The table holds 7 crystals with the rock-salt structure. It lists their elastic constant C44, band gap and transverse speed of sound. The unnamed code was used to compute these with HSE06.

| crystal | C44 (GPa) | band gap (eV) | transverse speed of sound (km/s) |
|---|---|---|---|
| PbS | 21.77 | 0.86 | 2.1 |
| MgTe | 32.83 | 1.08 | 2.6 |
| CdS | 37.05 | 1.23 | 2.5 |
| TaGe | 38.24 | 0.00 | 2.5 |
| MgSe | 46.37 | 2.66 | 3.3 |
| TaB | 136.64 | 0.00 | 3.6 |
| TaC | 201.86 | 0.00 | 4.1 |

The transverse speed of sound mostly grows with the elastic constant C44. A few crystals may break this pattern. Compare TaGe with MgTe. The elastic constant C44 is higher for TaGe, at 38.24 GPa against 32.83 GPa. The transverse speed of sound of TaGe, 2.5 km/s, is nevertheless lower than that of MgTe, 2.6 km/s. Of all crystals here, TaC has the highest elastic constant C44. Its value is 201.86 GPa. The lowest elastic constant C44 is that of PbS, at 21.77 GPa.